# Calculated distance to the site's neighbours, change in volume per atom, substitution energy and maximum gap near the Fermi level of bromine-doped crystals

This table collects calculated distance to the site's neighbours, change in volume per atom, substitution energy and maximum gap near the Fermi level for 6 bromine-doped crystals, obtained with PBE as implemented in VASP.

```
crystal  crystal structure                      defect  mean distance to neighbours (Å)  change in volume (%)  substitution energy (eV)  max. gap near the Fermi level (eV)
CuCl           zinc blende  Br-doped, cell of 32 atoms                             2.47                  1.01                     0.202                               0.528
Cd3SeS2               P3m1  Br-doped, cell of 36 atoms                             2.92                  1.85                     0.462                               0.729
ZrTi3O8               C222  Br-doped, cell of 36 atoms                             2.55                  4.33                     4.691                               2.376
CsCl             CsCl type  Br-doped, cell of 32 atoms                             3.70                  0.92                     0.266                               4.890
SrCl2             fluorite  Br-doped, cell of 24 atoms                             3.12                  1.21                     0.521                               5.096
LiCl              wurtzite  Br-doped, cell of 36 atoms                             2.52                  1.16                     0.483                               5.753
```

Crystals with a higher substitution energy mostly have a larger change in volume per atom as well. This does not hold for Br-doped CsCl and Br-doped CuCl. The substitution energy of Br-doped CsCl is higher (0.266 eV against 0.202 eV), while its change in volume per atom is smaller (0.92 % against 1.01 %). For change in volume per atom, the extremes are Br-doped ZrTi3O8 with 4.33 % and Br-doped CsCl with 0.92 %. Each defect is neutral, and its energy is given for atoms exchanged with the pure elements.